### Results for copper-doped crystals: change in volume per atom, maximum atomic spin moment and density of states near the Fermi level

For 7 copper-doped crystals, we calculated the change in volume per atom, maximum atomic spin moment and density of states near the Fermi level with PBEsol, using the unnamed plane-wave code. The results are collected in the table below.

| crystal | crystal structure | defect | change in volume (%) | max. spin moment of an atom (μB) | DOS within 0.4 eV of the Fermi level (states/eV per atom) |
|---|---|---|---|---|---|
| HfCoNiSi2 | I-4m2 | Cu-doped, cell of 25 atoms | −0.188 | 0.00 | 0.65 |
| AlNi3 | Cu3Au type | Cu-doped, cell of 32 atoms | 0.285 | 0.24 | 0.96 |
| AlFe | CsCl type | Cu-doped, cell of 32 atoms | 0.600 | 1.43 | 1.07 |
| MgMnMo2N4 | P-3m1 | Cu-doped, cell of 32 atoms | −0.074 | 1.81 | 0.28 |
| Fe2Co3Ni3 | P-4m2 | Cu-doped, cell of 32 atoms | −0.003 | 2.68 | 0.97 |
| MnNi | P4/mmm | Cu-doped, cell of 36 atoms | 0.445 | 2.69 | 0.91 |
| FeAu7 | I4/mmm | Cu-doped, cell of 32 atoms | −0.185 | 3.13 | 0.60 |

- As a rule, though not a strict one, the density of states near the Fermi level increases along with the change in volume per atom.
- The trend does not hold for Cu-doped MgMnMo2N4 and Cu-doped HfCoNiSi2. Although the change in volume per atom of Cu-doped MgMnMo2N4 is larger (−0.074 % versus −0.188 %), its density of states near the Fermi level (0.28 states/eV per atom) is lower than that of Cu-doped HfCoNiSi2 (0.65 states/eV per atom).
- A second exception is Cu-doped MnNi, which has a larger change in volume per atom than Cu-doped Fe2Co3Ni3 (0.445 % against −0.003 %), yet its density of states near the Fermi level is lower than that of Cu-doped Fe2Co3Ni3 (0.91 states/eV per atom against 0.97 states/eV per atom).
- Cu-doped AlFe has the highest density of states near the Fermi level in the table, at 1.07 states/eV per atom, and Cu-doped MgMnMo2N4 has the lowest density of states near the Fermi level, at 0.28 states/eV per atom.